Effective hole mass and effective electron mass in crystals that contain tin

Calculations with PBE in FLEUR MaX-R8.1 provide the effective hole mass and effective electron mass of the 12 crystals that contain tin compiled below. Structural relaxation preceded the calculations and was carried out with PBEsol. The column for mean atomic mass is derived from the formula and does not depend on the calculations.

```
crystal                     mean atomic mass (u)  hole mass (mₑ)  electron mass (mₑ)
BaSnS2 (R-3m)                              80.04           0.578               0.285
ZnSnSeS (P3m1)                             73.78           0.304               0.135
MgSnAs2 (I-42d)                            73.21           0.129               0.056
CsSnCl3 (cubic perovskite)                 71.59           0.066               0.144
TiSnPb2O6 (Fm-3m)                          67.70           0.541               0.291
ZrSn2PbO6 (Fm-3m)                          63.18           0.474               0.263
SnO2 (P4_2/nmc)                            50.24           1.062               0.153
Na2SnAs2S6 (P-3)                           46.08           1.097               0.388
SiSn3O8 (R-3)                              42.68           2.328               0.179
SnSiO4 (Cmmm)                              35.13           1.389               0.275
Si2GeSnO8 (Pmmm)                           31.29           1.422               0.300
Si4SnC5 (P3m1)                             29.11           0.611               0.348
```

Crystals with a larger effective hole mass tend to have a lower mean atomic mass. Comparing BaSnS2 with CsSnCl3 gives a counterexample. The effective hole mass of BaSnS2 (0.578 mₑ) exceeds that of CsSnCl3 (0.066 mₑ), while the mean atomic mass of BaSnS2 (80.04 u) is higher than that of CsSnCl3 (71.59 u).

SiSn3O8 and Si4SnC5 do not follow the tendency either. The effective hole mass of SiSn3O8 (2.328 mₑ) is larger than that of Si4SnC5 (0.611 mₑ), and the mean atomic mass of SiSn3O8 (42.68 u) is nevertheless higher than that of Si4SnC5 (29.11 u). Among the entries, the largest effective hole mass belongs to SiSn3O8, at 2.328 mₑ, and the smallest to CsSnCl3, at 0.066 mₑ. Separating the 4 crystals that contain silicon from the others gives mean effective hole mass values of 1.438 mₑ and 0.531 mₑ, respectively.

Whether each of these crystals can actually be made is not shown by such calculations. Some are known only on paper.